Point defects in crystals that contain antimony, calculated change in volume per atom, distance to the site's neighbours and maximum gap near the Fermi level

Values of change in volume per atom, distance to the site's neighbours and maximum gap near the Fermi level for 9 point defects in crystals that contain antimony are given below. They were calculated with GPAW at the PBE level.

```json
[
  {"crystal": "Tl3SbTe3", "crystal structure": "R3m", "defect": "16.7% Zn", "change in volume (%)": 4.15, "mean distance to neighbours (Å)": 3.91, "max. gap near the Fermi level (eV)": 0.41},
  {"crystal": "BaCdSbF", "crystal structure": "P4/nmm", "defect": "12.5% Te", "change in volume (%)": 0.57, "mean distance to neighbours (Å)": 3.07, "max. gap near the Fermi level (eV)": 0.27},
  {"crystal": "Li3Sb", "crystal structure": "Fm-3m", "defect": "16.7% Pb", "change in volume (%)": 15.79, "mean distance to neighbours (Å)": 2.99, "max. gap near the Fermi level (eV)": 0.29},
  {"crystal": "AlGaSbAs", "crystal structure": "R3m", "defect": "Pb-doped, cell of 28 atoms", "change in volume (%)": 2.98, "mean distance to neighbours (Å)": 2.88, "max. gap near the Fermi level (eV)": 0.37},
  {"crystal": "Al5Sb2As3", "crystal structure": "C2", "defect": "Te-doped, cell of 30 atoms", "change in volume (%)": 0.30, "mean distance to neighbours (Å)": 2.76, "max. gap near the Fermi level (eV)": 1.35},
  {"crystal": "Al2GaInSb4", "crystal structure": "P-4m2", "defect": "12.5% Ge", "change in volume (%)": -2.49, "mean distance to neighbours (Å)": 2.60, "max. gap near the Fermi level (eV)": 0.24},
  {"crystal": "Al4SbAsP2", "crystal structure": "R3m", "defect": "Se-doped, cell of 32 atoms", "change in volume (%)": -1.62, "mean distance to neighbours (Å)": 2.57, "max. gap near the Fermi level (eV)": 0.62},
  {"crystal": "NbFeSb", "crystal structure": "half-Heusler", "defect": "W-doped, cell of 24 atoms", "change in volume (%)": -0.39, "mean distance to neighbours (Å)": 2.53, "max. gap near the Fermi level (eV)": 0.40},
  {"crystal": "K3SbSe4", "crystal structure": "R3c", "defect": "As-doped, cell of 32 atoms", "change in volume (%)": -0.75, "mean distance to neighbours (Å)": 2.37, "max. gap near the Fermi level (eV)": 1.54}
]
```

- For Tl3SbTe3 with 16.7% Zn the distance to the site's neighbours is 3.91 Å, the largest value here. For As-doped K3SbSe4 it is 2.37 Å, the smallest value.
- In most cases, the crystal with the larger distance to the site's neighbours also has the larger change in volume per atom.
- The tendency does not hold for Al2GaInSb4 with 12.5% Ge and W-doped NbFeSb. Here Al2GaInSb4 with 12.5% Ge has the larger distance to the site's neighbours, 2.60 Å against 2.53 Å, but a smaller change in volume per atom, −2.49 % against −0.39 %.